### Films that contain indium: density of states near the Fermi level and work function

Each row gives one of 8 films that contain indium. The columns hold the density of states near the Fermi level and work function, as calculated with HSE06 in the unnamed code. The crystal structures had been relaxed with r2SCAN before these calculations.

```
crystal        crystal structure    film  DOS within 0.2 eV of the Fermi level (states/eV per atom)  work function (eV)
InAs(110)              rock salt   8.0 Å                                                       0.28                4.87
InAu3Sb2(110)             I4/mmm   5.6 Å                                                       0.48                4.49
In3SbTe2(100)               Immm   8.6 Å                                                       0.22                4.48
In2Ir(110)          antifluorite   4.5 Å                                                       0.49                4.24
InSnBi(100)                 I4mm   3.6 Å                                                       0.46                4.03
Nb8In(100)                I4/mmm  14.7 Å                                                       0.88                3.84
Zr3AlIn2(110)             P4/mmm   4.4 Å                                                       1.35                3.69
La2GaIn(110)              P4/mmm   8.0 Å                                                       0.90                3.40
```

In this table, the work function tends to be smaller where the density of states near the Fermi level is higher. InAs(110) has a higher density of states near the Fermi level than In3SbTe2(100), at 0.28 states/eV per atom against 0.22 states/eV per atom. Yet its work function is larger, at 4.87 eV against 4.48 eV.